### Crystals of space group Cmcm: band gaps

For 12 crystals of space group Cmcm, the table reports the band gaps. These are calculated values: VASP 6.6.1 was used with LAK throughout. The calculations use structures that had first been relaxed with PBE. Unlike the other columns, the mean atomic mass was not calculated but taken from the formula of each crystal.

\begin{tabular}{lrr}
\hline
crystal & mean atomic mass (u) & band gap (eV) \\
\hline
NiAgAu2Sn2 & 133.0 & 0.00 \\
CsAu2Br3 & 127.8 & 1.81 \\
MgAg2 & 80.0 & 0.00 \\
TaNb2N3 & 68.1 & 0.00 \\
CuAgS & 67.8 & 0.57 \\
LaMnSi2 & 62.5 & 0.00 \\
ZnSn2O5 & 47.8 & 1.53 \\
MgZr2O5 & 35.8 & 4.97 \\
SrCaTi2O6 & 31.9 & 2.63 \\
MgGe2O5 & 31.2 & 2.97 \\
MgTi2O5 & 25.0 & 3.37 \\
NaBF4 & 18.3 & 8.30 \\
\hline
\end{tabular}

The 3 crystals that contain silver have a mean band gap of 0.19 eV, and the others one of 2.84 eV. As a general tendency, the band gap is smaller where the mean atomic mass is higher. Not every pair follows the trend. CsAu2Br3, whose mean atomic mass is higher than that of LaMnSi2 (127.8 u versus 62.5 u), has a band gap of 1.81 eV, which is larger than the 0.00 eV found for LaMnSi2. The same kind of exception appears for MgZr2O5 and MgGe2O5. Although MgZr2O5 has the higher mean atomic mass, with 35.8 u against 31.2 u, the band gap of MgZr2O5 is larger, at 4.97 eV compared with 2.97 eV for MgGe2O5.